### Calculated density of states near the Fermi level and work function of films with (10-11) faces

Here we look at 6 films with (10-11) faces. For each one, the density of states near the Fermi level and work function were calculated with LDA, using CP2K. The crystal structures used here had already been relaxed with r2SCAN, which is a different method.

| crystal | crystal structure | film | DOS within 0.2 eV of the Fermi level (states/eV per atom) | work function (eV) |
|---|---|---|---|---|
| MoB2(10-11) | P6/mmm | 6.1 Å | 0.39 | 5.259 |
| Ag(10-11) | R-3m | 7.4 Å | 0.28 | 4.902 |
| VB2(10-11) | P6/mmm | 3.9 Å | 0.35 | 5.293 |
| TiB2(10-11) | P6/mmm | 12.1 Å | 0.26 | 4.876 |
| Ti(10-11) | P6/mmm | 20.5 Å | 1.26 | 3.900 |
| ZrO(10-11) | P-62m | 10.4 Å | 0.29 | 3.508 |

In this table, the density of states near the Fermi level and the work function show no clear relation to each other. The work function ranges from 3.508 eV for ZrO(10-11) up to 5.293 eV for VB2(10-11).